### Maximum shift of a host atom and defect formation energy of point defects in crystals that contain arsenic

The maximum shift of a host atom and defect formation energy of 15 point defects in crystals that contain arsenic are given below. Each value is a calculated result. The calculations used PET-OMat-S in UPET.

| crystal | crystal structure | defect | max. shift of a host atom (Å) | defect formation energy (eV) |
|---|---|---|---|---|
| InPd5As | P4/mmm | In vacancy, cell of 27 atoms | 0.041 | 3.05 |
| In6AsP5 | C222 | H interstitial, cell of 25 atoms | 0.587 | 0.88 |
| Al2In4AsP5 | Pm | P vacancy (site 2 of 5), cell of 23 atoms | 0.334 | 2.96 |
| GeAsSe | – | As vacancy, sheet, cell of 23 atoms | 0.893 | 1.29 |
| Nb2AsC | P6_3/mmc | As vacancy, cell of 31 atoms | 0.033 | 1.81 |
| Cu2As | P4/nmm | Cu interstitial, cell of 25 atoms | 0.244 | 0.65 |
| In3AsP2 | I-4m2 | As vacancy, cell of 29 atoms | 0.228 | 2.08 |
| GaAlAs2 | Cm | Ga interstitial, cell of 25 atoms | 0.153 | 2.47 |
| AlGa2As3 | Imm2 | Li interstitial, −1% biaxial strain in the (001) plane, cell of 31 atoms | 0.058 | -0.21 |
| FeAs2 | Pnnm | H interstitial, cell of 25 atoms | 0.110 | 0.53 |
| Rh2As | antifluorite | As-on-Rh antisite, cell of 24 atoms | 0.117 | 1.66 |
| TiCu4As2P2 | P4/mmm | As-on-Ti antisite, cell of 36 atoms | 0.089 | 3.36 |
| Ga5Sb2As3 | Cm | Sb-on-As antisite (site 1 of 3), cell of 30 atoms | 0.144 | 0.41 |
| AlIn3As4 | Pmm2 | Al-on-In antisite (site 1 of 2), cell of 32 atoms | 0.148 | -0.42 |
| AlAs | zinc blende | Al vacancy, cell of 31 atoms | 0.090 | 3.20 |

The maximum shift of a host atom ranges from 0.033 Å to 0.893 Å. The low end is the As vacancy in Nb2AsC. The high end is the As vacancy in GeAsSe. There is no clear trend of the defect formation energy with the maximum shift of a host atom in this table. The defects are neutral. Their energies are for atoms exchanged with the pure elements.